**Computed maximum shift of a host atom and defect formation energy of point defects in crystals that contain magnesium**

I ran r2SCAN calculations in VASP 6.6.1 for 13 point defects in crystals that contain magnesium, and the table gives their maximum shift of a host atom and defect formation energy.

| crystal | crystal structure | defect | max. shift of a host atom (Å) | defect formation energy (eV) |
|---|---|---|---|---|
| Mg14SiSb | P-6m2 | O interstitial, cell of 33 atoms | 0.184 | −4.8 |
| Mg4PbAs2P2 | P4/mmm | F interstitial, cell of 37 atoms | 0.124 | −2.7 |
| Mg2BeSeS2 | P3m1 | Mg-on-Be antisite, cell of 24 atoms | 0.240 | −1.6 |
| MgSc2Se4 | spinel | Mg interstitial, cell of 29 atoms | 1.942 | 1.0 |
| Mg2Ga3Ru | R-3m | Mg vacancy, cell of 23 atoms | 0.118 | 1.3 |
| MgBe2As2 | P-3m1 | Be vacancy, cell of 44 atoms | 0.117 | 1.3 |
| MgNi4O8 | R-3m | O interstitial, cell of 27 atoms | 0.121 | 1.6 |
| Li2MgPb | P6_3/mmc | Li-on-Pb antisite, cell of 24 atoms | 0.090 | 2.3 |
| Mg2GeO4 | spinel | O vacancy, cell of 27 atoms | 0.162 | 5.0 |
| Mg2ZnO3 | P-3m1 | O vacancy (next to 3 Mg and 3 Zn), cell of 23 atoms | 0.145 | 5.8 |
| Mg3Zn5S8 | Pm | Mg vacancy (site 3 of 3), cell of 31 atoms | 0.191 | 6.0 |
| MgZn4O5 | Cm | Zn vacancy (site 3 of 4), cell of 29 atoms | 0.225 | 6.3 |
| Mg4SiGeO8 | P3m1 | Mg vacancy (site 1 of 2), cell of 27 atoms | 0.167 | 9.2 |

Of the crystals in the table, the Mg interstitial in MgSc2Se4 has the largest maximum shift of a host atom, at 1.942 Å, and the Li-on-Pb antisite in Li2MgPb has the smallest maximum shift of a host atom, at 0.090 Å. The defect formation energy does not follow the maximum shift of a host atom in any clear way here.

I treat the defects as neutral and give their energies for atoms exchanged with the pure elements.